The table brings together 14 crystals that contain oxygen and their density, maximum atomic spin moment and mean nearest-neighbour distance, every figure the result of a calculation with PBEsol, run in VASP 6.6.1. Not all of these crystals have necessarily been made, and calculations like these cannot show whether they can be. Some exist only in theory.

```json
[
  {"crystal": "Lu2YTiO6 (R32)", "density (g/cm³)": 7.32, "max. spin moment of an atom (μB)": 0.76, "mean nearest-neighbour distance (Å)": 2.03},
  {"crystal": "RbTiSeO (Pmm2)", "density (g/cm³)": 3.84, "max. spin moment of an atom (μB)": 0.78, "mean nearest-neighbour distance (Å)": 2.27},
  {"crystal": "ZrHf2VO8 (Cmmm)", "density (g/cm³)": 7.37, "max. spin moment of an atom (μB)": 0.98, "mean nearest-neighbour distance (Å)": 2.00},
  {"crystal": "ZnNi2O4 (Imma)", "density (g/cm³)": 6.02, "max. spin moment of an atom (μB)": 0.98, "mean nearest-neighbour distance (Å)": 1.92},
  {"crystal": "Na2RuO3 (C2/m)", "density (g/cm³)": 4.85, "max. spin moment of an atom (μB)": 1.39, "mean nearest-neighbour distance (Å)": 2.10},
  {"crystal": "BaMoAs2O8 (C2/m)", "density (g/cm³)": 4.70, "max. spin moment of an atom (μB)": 1.54, "mean nearest-neighbour distance (Å)": 1.82},
  {"crystal": "HfMoO4 (P2_1/c)", "density (g/cm³)": 7.93, "max. spin moment of an atom (μB)": 1.62, "mean nearest-neighbour distance (Å)": 2.02},
  {"crystal": "PrVO3 (cubic perovskite)", "density (g/cm³)": 7.23, "max. spin moment of an atom (μB)": 2.12, "mean nearest-neighbour distance (Å)": 2.06},
  {"crystal": "MgCr2O4 (I4_1/amd)", "density (g/cm³)": 4.48, "max. spin moment of an atom (μB)": 2.70, "mean nearest-neighbour distance (Å)": 1.96},
  {"crystal": "Fe2AsO5 (I4_1/amd)", "density (g/cm³)": 4.59, "max. spin moment of an atom (μB)": 3.70, "mean nearest-neighbour distance (Å)": 1.83},
  {"crystal": "FeCuSn2O6 (R3)", "density (g/cm³)": 6.54, "max. spin moment of an atom (μB)": 3.87, "mean nearest-neighbour distance (Å)": 2.01},
  {"crystal": "LiMn2InO4 (Pmm2)", "density (g/cm³)": 5.67, "max. spin moment of an atom (μB)": 4.41, "mean nearest-neighbour distance (Å)": 2.13},
  {"crystal": "VMn2FeO6 (P4/mmm)", "density (g/cm³)": 5.13, "max. spin moment of an atom (μB)": 4.52, "mean nearest-neighbour distance (Å)": 1.97},
  {"crystal": "Eu2ZrTiO6 (P4/mmm)", "density (g/cm³)": 6.94, "max. spin moment of an atom (μB)": 6.56, "mean nearest-neighbour distance (Å)": 2.12}
]
```

For maximum atomic spin moment, Eu2ZrTiO6 sits at the upper end of the table with 6.56 μB and Lu2YTiO6 at the lower end with 0.76 μB. There is no obvious pattern linking the density to the maximum atomic spin moment in this set. A mean maximum atomic spin moment of 4.03 μB for the 3 crystals that contain iron compares with 2.17 μB for all the others.